# A table of lattice parameters c for crystals of space group R3c

The lattice parameters c shown for these 14 crystals of space group R3c are calculated values, obtained with PBEsol in SIESTA. One column stands apart: the mean atomic mass follows from the composition, not from the calculations.

| crystal | c (Å) | mean atomic mass (u) |
|---|---|---|
| ScInO3 | 14.42 | 42 |
| MnSnO3 | 14.15 | 44 |
| NaNbO3 | 13.70 | 33 |
| LiTaSe3 | 17.46 | 85 |
| SrHgF3 | 15.61 | 69 |
| AlGaO3 | 13.21 | 29 |
| ZnSnO3 | 13.97 | 46 |
| HgPbF3 | 13.40 | 93 |
| LiSbS3 | 17.20 | 45 |
| GaInO3 | 13.81 | 47 |
| LiTaS3 | 16.53 | 57 |
| NaTaO3 | 13.58 | 50 |
| LuGaO3 | 13.59 | 59 |
| LiTaO3 | 13.73 | 47 |

As far as this table goes, lattice parameter c and mean atomic mass appear unrelated. The lattice parameter c of NaNbO3 is 13.70 Å, almost that of LuGaO3, 13.59 Å. Their mean atomic masses, 33 u and 59 u, are clearly apart.